**Gap between filled and empty levels and maximum shift of a host atom for point defects in crystals that contain carbon**

Calculations with GFN1-xTB in tblite 0.8.0 gave the gap between filled and empty levels and maximum shift of a host atom shown here. The table contains 8 point defects in crystals that contain carbon.

```
crystal,crystal structure,defect,gap between filled and empty levels (eV),max. shift of a host atom (Å)
Si6Ge5C,Pmm2,"C-on-Si antisite (site 4 of 4), cell of 48 atoms",0.000,0.447
Si2GeC3,P3m1,"C vacancy (next to 3 Ge and 1 Si), cell of 23 atoms",0.000,0.068
C,Fmmm,"O interstitial, cell of 49 atoms",0.061,0.172
Si4SnC5,Cm,"C vacancy (site 3 of 5), cell of 29 atoms",0.537,0.291
GeC,P-6m2,"Ge interstitial, cell of 37 atoms",0.547,2.151
TiSi4C5,Cm,"C-on-Si antisite (site 4 of 4), cell of 30 atoms",0.855,0.312
SiC,P6_3mc,"C-on-Si antisite (site 2 of 2), −0.75% biaxial strain in the (0001) plane, cell of 32 atoms",2.010,0.290
Si5SnC6,P31m,"C-on-Si antisite (site 2 of 2), cell of 36 atoms",2.827,0.288
```

No clear link between the gap between filled and empty levels and the maximum shift of a host atom appears in these data. The C vacancy in Si4SnC5 and the Ge interstitial in GeC have nearly the same gap between filled and empty levels, at 0.537 eV and 0.547 eV. Their values of the maximum shift of a host atom differ clearly, at 0.291 Å and 2.151 Å. The largest value of the maximum shift of a host atom is 2.151 Å, for the Ge interstitial in GeC. The smallest is 0.068 Å, for the C vacancy in Si2GeC3.